Minimum direct gap, electron affinity and ionisation energy of films with (001) faces: calculated values

For 6 films with (001) faces, the minimum direct gap, electron affinity and ionisation energy were calculated with VASP at the HSE06 level. The results are given in the table. The crystal structures had been relaxed beforehand with PBEsol.

```json
[
  {"crystal": "NbInO4(001)", "crystal structure": "P2/c", "film": "7.7 Å", "minimum direct gap (eV)": 4.2, "electron affinity (eV)": 3.432, "ionisation energy (eV)": 7.62},
  {"crystal": "GeSnO4(001)", "crystal structure": "P2_1/c", "film": "9.8 Å", "minimum direct gap (eV)": 2.2, "electron affinity (eV)": 6.444, "ionisation energy (eV)": 8.64},
  {"crystal": "Ag2Te(001)", "crystal structure": "P2_1/c", "film": "11.4 Å", "minimum direct gap (eV)": 0.4, "electron affinity (eV)": 4.044, "ionisation energy (eV)": 4.41},
  {"crystal": "Si(001)", "crystal structure": "diamond", "film": "10.9 Å, H-capped", "minimum direct gap (eV)": 1.9, "electron affinity (eV)": 3.572, "ionisation energy (eV)": 5.42},
  {"crystal": "InS(001)", "crystal structure": "Pnnm", "film": "3.9 Å", "minimum direct gap (eV)": 2.3, "electron affinity (eV)": 3.729, "ionisation energy (eV)": 5.93},
  {"crystal": "TeO2(001)", "crystal structure": "P4_12_12", "film": "9.3 Å", "minimum direct gap (eV)": 3.9, "electron affinity (eV)": 2.473, "ionisation energy (eV)": 6.12}
]
```

Crystals with a larger minimum direct gap tend to have a higher ionisation energy as well. TeO2(001) goes against this: its minimum direct gap is larger than that of GeSnO4(001) (3.9 eV against 2.2 eV), yet its ionisation energy is lower (6.12 eV against 8.64 eV). The 3 crystals that contain oxygen have a mean minimum direct gap of 3.4 eV, while the mean for the others is 1.5 eV.